Crystals of three elements and their calculated mean nearest-neighbour distance and density

For 16 crystals of three elements, the mean nearest-neighbour distance and density given below were obtained from LDA calculations performed with CP2K 2026.2.

| crystal | structure | mean nearest-neighbour distance (Å) | density (g/cm³) |
|---|---|---|---|
| Si14GeSn | P-4m2 | 2.3506 | 2.98 |
| CdSiF6 | P4/mmm | 1.8222 | 3.21 |
| Ca2PI | R-3m | 2.9267 | 3.56 |
| CdSiP2 | I-42d | 2.3104 | 4.10 |
| Zn2PH | P-6m2 | 2.2639 | 4.40 |
| MgSnAs2 | R3m | 2.5553 | 4.53 |
| Mg2SnO4 | Imma | 2.0131 | 4.83 |
| AlGaO3 | R3c | 1.8705 | 5.40 |
| In4Sb3As | P-43m | 2.7091 | 5.80 |
| GaIn7Sb8 | P-4m2 | 2.7710 | 5.81 |
| Si3PbC4 | P3m1 | 1.8932 | 6.04 |
| Mo2Se3S | P3m1 | 2.4701 | 6.73 |
| Si3Bi4O12 | I-43d | 1.7458 | 6.98 |
| In2PN | P-3m1 | 2.4694 | 7.02 |
| In2CdO4 | spinel | 2.1775 | 7.04 |
| LaNi2Cu3 | Cmmm | 2.4945 | 8.77 |

The density is highest for LaNi2Cu3 (8.77 g/cm³) and lowest for Si14GeSn (2.98 g/cm³). We find no systematic dependence of the mean nearest-neighbour distance on the density among these crystals. Those 3 crystals that contain tin show a mean density of 4.11 g/cm³, whereas the others show 5.76 g/cm³.